Films that contain carbon: band gap and electron affinity

For 9 films that contain carbon, the band gap and electron affinity were calculated with LDA using Quantum ESPRESSO 7.5. The results are given below. Prior to these calculations, the structures were relaxed with PBE.

```json
[
  {"crystal": "Rb2PdC2(11-20)", "crystal structure": "P-3m1", "film": "10.9 Å", "band gap (eV)": 1.14, "electron affinity (eV)": 1.530},
  {"crystal": "ZrSiC2(11-20)", "crystal structure": "R3m", "film": "9.9 Å", "band gap (eV)": 0.72, "electron affinity (eV)": 3.188},
  {"crystal": "SrCO3(010)", "crystal structure": "Pnma", "film": "10.3 Å", "band gap (eV)": 3.74, "electron affinity (eV)": 2.568},
  {"crystal": "Si2GeC(11-20)", "crystal structure": "P3m1", "film": "7.1 Å", "band gap (eV)": 0.31, "electron affinity (eV)": 4.590},
  {"crystal": "LiBC5(010)", "crystal structure": "–", "film": "12 Å, C at the surface", "band gap (eV)": 0.21, "electron affinity (eV)": 5.245},
  {"crystal": "Al2CO(100)", "crystal structure": "Ima2", "film": "7.9 Å", "band gap (eV)": 0.27, "electron affinity (eV)": 4.863},
  {"crystal": "SiC(10-10)", "crystal structure": "wurtzite", "film": "21.4 Å, H-capped", "band gap (eV)": 2.34, "electron affinity (eV)": 2.732},
  {"crystal": "BaCO3(11-20)", "crystal structure": "R3m", "film": "10.8 Å", "band gap (eV)": 3.88, "electron affinity (eV)": 1.563},
  {"crystal": "CO2(001)", "crystal structure": "P4_12_12", "film": "12.7 Å", "band gap (eV)": 5.50, "electron affinity (eV)": 3.939}
]
```

CO2(001) shows the largest band gap, 5.50 eV, while LiBC5(010) shows the smallest band gap, 0.21 eV. Crystals with a larger band gap tend to have a smaller electron affinity.

The tendency does not hold for CO2(001) and Rb2PdC2(11-20). The band gap of CO2(001) is larger, 5.50 eV against 1.14 eV, but its electron affinity, 3.939 eV, is larger than that of Rb2PdC2(11-20), 1.530 eV. The mean band gap is 3.35 eV among the 4 crystals that contain oxygen and 0.94 eV among the others.